The density of states near the Fermi level and work function of 9 films that contain hafnium were calculated with r2SCAN in the unnamed plane-wave code, and the results are collected in the following table. The calculations were done on structures relaxed beforehand with a separate method, PBE.

| crystal | crystal structure | film | DOS within 0.2 eV of the Fermi level (states/eV per atom) | work function (eV) |
|---|---|---|---|---|
| HfTiCN(11-20) | R3m | 9.5 Å | 0.377 | 3.22 |
| HfTaNb2N4(11-20) | P3m1 | 6.0 Å | 0.535 | 4.00 |
| ZrHfN2(001) | Pmmn | 11.0 Å | 0.332 | 3.65 |
| HfTi3CN3(11-20) | R3m | 7.7 Å | 0.373 | 3.12 |
| HfNbAl6(010) | C2/m | 7.8 Å | 0.526 | 4.23 |
| ZrHf3CN3(11-20) | R3m | 4.9 Å | 0.506 | 3.39 |
| ZrHfNbN3(11-20) | P3m1 | 9.6 Å | 0.392 | 3.14 |
| HfOs2(10-10) | P6_3/mmc | 13.5 Å | 1.064 | 4.13 |
| ZrHfSi2(100) | P2_1/m | 10.6 Å | 0.475 | 3.59 |

There is a general tendency for the work function to be larger in crystals whose density of states near the Fermi level is higher, even if not every pair follows it. One exception is ZrHfNbN3(11-20) compared with ZrHfN2(001). Its density of states near the Fermi level of 0.392 states/eV per atom exceeds the 0.332 states/eV per atom of ZrHfN2(001), while its work function of 3.14 eV is smaller than the 3.65 eV of ZrHfN2(001). For the 6 crystals that contain nitrogen, the density of states near the Fermi level averages 0.419 states/eV per atom, whereas the remaining crystals have a mean of 0.688 states/eV per atom. The density of states near the Fermi level ranges from 0.332 states/eV per atom for ZrHfN2(001) up to 1.064 states/eV per atom for HfOs2(10-10).